Below are 13 crystals of space group P4/mmm. For each one the table gives the density and net spin moment per atom, as calculated with PBEsol in VASP 6.6.1.

| crystal | density (g/cm³) | net moment per atom (μB) |
|---|---|---|
| BaEuZr2O6 | 6.57 | 0.699 |
| MnGeTe2 | 6.59 | 0.000 |
| MnFe3N | 7.64 | 1.627 |
| MnZn3 | 7.97 | 0.000 |
| VCo4Ni5 | 8.95 | 0.803 |
| CoNi6Sn | 9.62 | 0.479 |
| AlNi6Pt | 10.58 | 0.256 |
| Fe4Ni2PdPt | 11.03 | 1.621 |
| Fe13Pt3 | 11.16 | 2.257 |
| TaCrN2 | 11.20 | 0.566 |
| CoNiPd6 | 11.50 | 0.542 |
| MnGa2Ir | 12.00 | 0.569 |
| Co5Ni2Pt3 | 13.82 | 1.109 |

Despite nearly matching net spin moment per atom (1.627 μB for MnFe3N, 1.621 μB for Fe4Ni2PdPt), the two differ clearly in density, with 7.64 g/cm³ and 11.03 g/cm³. In this table, net spin moment per atom and density show no clear relation to each other. A mean net spin moment per atom of 1.835 μB applies to the 3 crystals that contain iron, against 0.502 μB for all other entries.